The following table gives ionisation energy and layer spacing for 7 sheets that contain selenium, as calculated by SIESTA 5.4.2 at the PBEsol+D3 level.

```json
[
  {"crystal": "In3Se2S", "form": "2 layers", "ionisation energy (eV)": 5.668, "layer spacing (Å)": 8.09},
  {"crystal": "Sb2Se3", "form": "2 layers", "ionisation energy (eV)": 5.022, "layer spacing (Å)": 5.89},
  {"crystal": "ZnBi2Se4", "form": "2 layers", "ionisation energy (eV)": 5.318, "layer spacing (Å)": 12.28},
  {"crystal": "In4Se3S", "form": "2 layers", "ionisation energy (eV)": 5.705, "layer spacing (Å)": 8.27},
  {"crystal": "SnSe2", "form": "2 layers", "ionisation energy (eV)": 6.046, "layer spacing (Å)": 5.88},
  {"crystal": "InSe", "form": "2 layers", "ionisation energy (eV)": 5.622, "layer spacing (Å)": 8.22},
  {"crystal": "Al2SeS", "form": "3 layers", "ionisation energy (eV)": 5.581, "layer spacing (Å)": 7.98}
]
```

There is no evident relation between layer spacing and ionisation energy among these crystals. The highest ionisation energy in the table is that of SnSe2 (6.046 eV), the lowest that of Sb2Se3 (5.022 eV). Similar layer spacing does not imply similar ionisation energy: Sb2Se3 has 5.89 Å and 5.022 eV, SnSe2 has 5.88 Å and 6.046 eV.